Calculated values only: shear modulus, elastic constant C44 and Poisson's ratio of 9 crystals that contain carbon, obtained with SevenNet 0.13.0 at the SevenNet-0 level.

```json
[
  {"crystal": "Rb2PtC2", "structure": "P-3m1", "shear modulus (GPa)": 12, "C44 (GPa)": 4.5, "Poisson's ratio": 0.3149},
  {"crystal": "Si5Sn2C", "structure": "P-42m", "shear modulus (GPa)": 25, "C44 (GPa)": 30.2, "Poisson's ratio": 0.3504},
  {"crystal": "Zr2InC", "structure": "P6_3/mmc", "shear modulus (GPa)": 41, "C44 (GPa)": 41.4, "Poisson's ratio": 0.3462},
  {"crystal": "AlMo4P2C", "structure": "P-3m1", "shear modulus (GPa)": 48, "C44 (GPa)": 49.5, "Poisson's ratio": 0.3895},
  {"crystal": "Ta2CO", "structure": "P-6m2", "shear modulus (GPa)": 53, "C44 (GPa)": 36.3, "Poisson's ratio": 0.3946},
  {"crystal": "Ta2NbVC2", "structure": "P3m1", "shear modulus (GPa)": 67, "C44 (GPa)": 51.5, "Poisson's ratio": 0.3485},
  {"crystal": "SiCO4", "structure": "F-43m", "shear modulus (GPa)": 67, "C44 (GPa)": 95.9, "Poisson's ratio": 0.3464},
  {"crystal": "Hf2CO", "structure": "P-3m1", "shear modulus (GPa)": 70, "C44 (GPa)": 53.7, "Poisson's ratio": 0.3308},
  {"crystal": "NbSi5C6", "structure": "P3m1", "shear modulus (GPa)": 100, "C44 (GPa)": 80.1, "Poisson's ratio": 0.2897}
]
```

Sorting by elastic constant C44 puts the crystals roughly, but not strictly, in order of rising shear modulus. Compare SiCO4 with Hf2CO. The elastic constant C44 of SiCO4 is 95.9 GPa, that of Hf2CO 53.7 GPa, and yet the shear modulus of SiCO4 (67 GPa) is lower than that of Hf2CO (70 GPa).